**Poisson's ratio, mean nearest-neighbour distance and transverse speed of sound of crystals of two elements**

Below are Poisson's ratio, mean nearest-neighbour distance and transverse speed of sound of 9 crystals of two elements. All values were calculated in SevenNet with SevenNet-0.

| crystal | structure | Poisson's ratio | mean nearest-neighbour distance (Å) | transverse speed of sound (km/s) |
|---|---|---|---|---|
| ZrZn2 | cubic Laves | 0.383 | 2.772 | 1.99 |
| Co4Ni | Immm | 0.308 | 2.459 | 2.67 |
| HfO2 | Pca2_1 | 0.284 | 2.084 | 3.12 |
| Co4B3 | C2/c | 0.338 | 1.986 | 3.63 |
| In4C3 | R-3m | 0.332 | 2.233 | 2.68 |
| V3Sb7 | Im-3m | 0.373 | 2.829 | 1.63 |
| Si5Ge3 | P-43m | 0.301 | 2.389 | 3.22 |
| In4Pt | Im-3m | 0.443 | 2.754 | 0.98 |
| CoRh | P-3m1 | 0.362 | 2.514 | 2.50 |

V3Sb7 has the largest mean nearest-neighbour distance (2.829 Å), Co4B3 the smallest mean nearest-neighbour distance (1.986 Å). In most cases a crystal with a higher transverse speed of sound has a smaller mean nearest-neighbour distance. The trend does not hold for ZrZn2 and In4Pt. ZrZn2 has the higher transverse speed of sound, 1.99 km/s against 0.98 km/s, but its mean nearest-neighbour distance is larger, 2.772 Å against 2.754 Å.